## Change in volume per atom, density of states near the Fermi level and distance to the site's neighbours calculated for lead-doped crystals

We report here the change in volume per atom, density of states near the Fermi level and distance to the site's neighbours of 12 lead-doped crystals, as calculated at the PBEsol level in VASP.

| crystal | crystal structure | defect | change in volume (%) | DOS within 0.4 eV of the Fermi level (states/eV per atom) | mean distance to neighbours (Å) |
|---|---|---|---|---|---|
| Ga2InSb2As | P3m1 | Pb-doped, cell of 24 atoms | 3.1 | 0.15 | 2.854 |
| KNa3Al2In2 | P-4m2 | Pb-doped, cell of 32 atoms | 1.0 | 0.25 | 3.267 |
| Cu2Sb | P4/nmm | Pb-doped, cell of 24 atoms | 0.8 | 0.29 | 2.809 |
| Li4InAgSn2 | R-3m | Pb-doped, cell of 32 atoms | 2.9 | 0.31 | 2.933 |
| AgAu3 | Cu3Au type | Pb-doped, cell of 32 atoms | 1.7 | 0.32 | 2.960 |
| WMoSi4 | I4_1/amd | Pb-doped, cell of 24 atoms | 5.8 | 0.34 | 2.812 |
| AlAg | P3m1 | Pb-doped, cell of 32 atoms | 2.0 | 0.36 | 2.955 |
| Ti2GaC | P6_3/mmc | Pb-doped, cell of 32 atoms | 1.6 | 0.36 | 2.972 |
| Al | P6_3/mmc | Pb-doped, +2% biaxial strain in the (0001) plane, cell of 36 atoms | 2.1 | 0.41 | 2.986 |
| AlNi | CsCl type | Pb-doped, cell of 32 atoms | 2.8 | 0.42 | 2.600 |
| NiBi | NiAs type | Pb-doped, cell of 32 atoms | -0.1 | 0.60 | 2.707 |
| Ti4AlGa3 | Pmmm | Pb-doped, cell of 32 atoms | 2.0 | 0.75 | 2.875 |

No clear relationship between the distance to the site's neighbours and the density of states near the Fermi level is apparent in this table. Values of the distance to the site's neighbours range from 2.600 Å for Pb-doped AlNi to 3.267 Å for Pb-doped KNa3Al2In2. Averaged over the 3 crystals that contain indium, the distance to the site's neighbours is 3.018 Å. For the other crystals the mean is 2.853 Å.